The table below lists the change in volume per atom and substitution energy of 10 chlorine-doped crystals, all of which were calculated with r2SCAN+D3(BJ) in the unnamed plane-wave code.

```json
[
  {"crystal": "ZrTiSe4", "crystal structure": "P2/m", "defect": "Cl-doped, cell of 24 atoms", "change in volume (%)": -0.2, "substitution energy (eV)": -1.0},
  {"crystal": "TaMoSe2S2", "crystal structure": "P-6m2", "defect": "Cl-doped, cell of 24 atoms", "change in volume (%)": 0.4, "substitution energy (eV)": -0.6},
  {"crystal": "HfSn2SeS5", "crystal structure": "P3m1", "defect": "Cl-doped, cell of 36 atoms", "change in volume (%)": 0.0, "substitution energy (eV)": -0.6},
  {"crystal": "TaMo3Se2S6", "crystal structure": "Pm", "defect": "Cl-doped, cell of 24 atoms", "change in volume (%)": 0.0, "substitution energy (eV)": -0.5},
  {"crystal": "Hf2SeS3", "crystal structure": "P3m1", "defect": "Cl-doped, cell of 24 atoms", "change in volume (%)": -0.4, "substitution energy (eV)": 0.1},
  {"crystal": "In2Ag2Se3S", "crystal structure": "C2", "defect": "Cl-doped, cell of 32 atoms", "change in volume (%)": 2.2, "substitution energy (eV)": 0.7},
  {"crystal": "W3MoS8", "crystal structure": "P-6m2", "defect": "Cl-doped, cell of 36 atoms", "change in volume (%)": -0.1, "substitution energy (eV)": 1.6},
  {"crystal": "LiF", "crystal structure": "rock salt", "defect": "Cl-doped, cell of 54 atoms", "change in volume (%)": 4.5, "substitution energy (eV)": 3.7},
  {"crystal": "BaSrTa2O6", "crystal structure": "P4/mmm", "defect": "Cl-doped, cell of 40 atoms", "change in volume (%)": 2.7, "substitution energy (eV)": 5.2},
  {"crystal": "Al2O3", "crystal structure": "R-3c", "defect": "Cl-doped, cell of 40 atoms", "change in volume (%)": 5.7, "substitution energy (eV)": 10.4}
]
```

The table suggests that a higher substitution energy goes, more often than not, with a larger change in volume per atom. This tendency does not hold everywhere. Cl-doped W3MoS8 has a higher substitution energy than Cl-doped TaMoSe2S2 (1.6 eV against -0.6 eV), yet its change in volume per atom of -0.1 % is smaller than the 0.4 % of Cl-doped TaMoSe2S2.

With a substitution energy of 0.1 eV against -0.6 eV for Cl-doped HfSn2SeS5, Cl-doped Hf2SeS3 too has the higher substitution energy of its pair, and yet its change in volume per atom, at -0.4 %, is smaller than the 0.0 % found for Cl-doped HfSn2SeS5. Taking the mean substitution energy separately, we obtain -0.3 eV for the 6 crystals that contain selenium and 5.2 eV for all others. Each defect is treated as neutral, and its energy is calculated for atoms exchanged with the pure elements.